**Minimum direct gap, electron affinity and ionisation energy of films with (001) faces: calculated values**

The following table holds the minimum direct gap, electron affinity and ionisation energy of 7 films with (001) faces. The values come from calculations in SIESTA with AM05. Before these calculations, all structures had been relaxed with PBE.

| crystal | crystal structure | film | minimum direct gap (eV) | electron affinity (eV) | ionisation energy (eV) |
|---|---|---|---|---|---|
| Si(001) | Cmcm | 6.4 Å, H-capped | 0.734 | 3.72 | 4.4 |
| Si2Ge(001) | C2/c | 6.5 Å, H-capped | 1.220 | 3.42 | 4.5 |
| K2SnTe3(001) | Cmce | 13.3 Å | 1.200 | 3.86 | 5.0 |
| TiO2(001) | Pnma | 18.1 Å | 2.631 | 3.78 | 6.2 |
| Al4GeO8(001) | C2/m | 22.8 Å | 1.812 | 4.81 | 6.6 |
| Zr3HfO8(001) | Immm | 10.4 Å | 2.706 | 4.21 | 6.8 |
| LuNbO4(001) | P2/c | 10.5 Å | 3.140 | 4.01 | 7.2 |

Al4GeO8(001) shows the largest electron affinity in the table, 4.81 eV. The smallest electron affinity, 3.42 eV, belongs to Si2Ge(001). Across the table, the electron affinity mostly increases with the ionisation energy. The tendency does not hold for LuNbO4(001) compared with Al4GeO8(001). Although the ionisation energy of LuNbO4(001) is higher, at 7.2 eV against 6.6 eV, its electron affinity of 4.01 eV is smaller than the 4.81 eV of Al4GeO8(001). Splitting the table gives 4 crystals that contain oxygen, with a mean electron affinity of 4.20 eV. The other crystals average 3.67 eV.